This page gives calculated defect formation energy, outward shift of the neighbours and maximum shift of a host atom for 9 magnesium vacancies. The calculations were done in UPET 0.3.1 at the PET-OMat-S level.

```
crystal        crystal structure                                      defect  defect formation energy (eV)  mean outward shift of neighbours (Å)  max. shift of a host atom (Å)
MgGeN2                    Pna2_1                Mg vacancy, cell of 31 atoms                           6.3                                  0.16                           0.24
Mg3ZnO4                    Pm-3m                Mg vacancy, cell of 31 atoms                           7.4                                  0.12                           0.13
Mg4CdS5                      R3m  Mg vacancy (site 2 of 4), cell of 29 atoms                           5.7                                  0.12                           0.16
Mg2SiO4                   spinel                Mg vacancy, cell of 55 atoms                           7.7                                  0.11                           0.15
Mg4ZnS5                     C2/m  Mg vacancy (site 1 of 2), cell of 29 atoms                           5.0                                  0.08                           0.11
Mg2SeS                      R-3m                Mg vacancy, cell of 27 atoms                           4.0                                  0.07                           0.14
MgZnSe2                     P3m1  Mg vacancy (site 2 of 3), cell of 35 atoms                           4.4                                 -0.14                           0.14
Mg2ZnCd4HgTe8               Imm2  Mg vacancy (site 1 of 2), cell of 31 atoms                           3.1                                 -0.18                           0.23
Mg2CdHgTe4                    Pm  Mg vacancy (site 1 of 2), cell of 31 atoms                           3.2                                 -0.21                           0.30
```

Of all crystals in the table, the Mg vacancy in MgGeN2 has the largest outward shift of the neighbours (0.16 Å) and the Mg vacancy in Mg2CdHgTe4 the smallest outward shift of the neighbours (-0.21 Å). There is a rough trend that the defect formation energy is higher where the outward shift of the neighbours is larger. The trend breaks for the Mg vacancy in MgGeN2 and the Mg vacancy in Mg2SiO4. The Mg vacancy in MgGeN2 has an outward shift of the neighbours of 0.16 Å and the Mg vacancy in Mg2SiO4 one of 0.11 Å, yet the defect formation energy is 6.3 eV for the Mg vacancy in MgGeN2 and 7.7 eV for the Mg vacancy in Mg2SiO4, so lower for the Mg vacancy in MgGeN2. These are neutral defects, with energies given for exchange of atoms with the pure elements.